VASP 6.6.1 calculations with PBE+D3 gave the effective hole mass and density of the 7 crystals that contain indium set out in the table.

| crystal | structure | hole mass (mₑ) | density (g/cm³) |
|---|---|---|---|
| LaIn2BiO6 | P-3m1 | 2.012 | 7.141 |
| In4Se3S | P3m1 | 0.143 | 5.161 |
| Ga3InSe4 | P3m1 | 0.178 | 5.051 |
| In2SeS | P-6m2 | 0.171 | 4.971 |
| In5AsP4 | I-4 | 0.078 | 4.851 |
| Ga3InS4 | P3m1 | 0.395 | 4.069 |
| Al3Ga2InP6 | P31m | 0.312 | 3.386 |

Density runs from 3.386 g/cm³ for Al3Ga2InP6 up to 7.141 g/cm³ for LaIn2BiO6. No obvious pattern links the effective hole mass of these crystals to their density.